# Calculated density of states near the Fermi level, degree of spin polarisation near the Fermi level and net spin moment per atom for crystals that contain nickel

This table gathers calculated density of states near the Fermi level, degree of spin polarisation near the Fermi level and net spin moment per atom for 9 crystals that contain nickel. The calculations were done in VASP 6.6.1 with r2SCAN. The calculations start from structures that had already been relaxed with PBEsol. The mean atomic mass simply follows from each formula and does not come from the calculations.

| crystal | DOS within 0.2 eV of the Fermi level (states/eV per atom) | mean atomic mass (u) | degree of spin polarisation (%) | net moment per atom (μB) |
|---|---|---|---|---|
| Ni3Ir (Pmm2) | 1.4 | 92 | 56 | 0.660 |
| NiPt2RuSi4 (Pm) | 0.3 | 83 | 6 | 0.041 |
| Ti2Ta2Co5Ni (P4mm) | 0.8 | 81 | 16 | 0.559 |
| Fe2Co2NiPt (Amm2) | 0.7 | 81 | 59 | 1.736 |
| MnFeNi3Pd3 (Amm2) | 0.5 | 76 | 51 | 1.295 |
| MnFeNi2 (I-4m2) | 0.4 | 57 | 34 | 1.947 |
| Ni4N (Pm-3m) | 1.3 | 50 | 67 | 0.381 |
| CoNiSi (Amm2) | 0.6 | 49 | 59 | 0.325 |
| Na5NiSN2 (P4/mmm) | 0.5 | 26 | 100 | 0.111 |

The degree of spin polarisation near the Fermi level and the mean atomic mass mostly move in opposite directions here. The tendency does not hold everywhere. Compare Ni3Ir and Ti2Ta2Co5Ni: the degree of spin polarisation near the Fermi level is 56 % for Ni3Ir and 16 % for Ti2Ta2Co5Ni, while the mean atomic mass is 92 u for Ni3Ir and 81 u for Ti2Ta2Co5Ni, so the mean atomic mass of Ni3Ir is higher.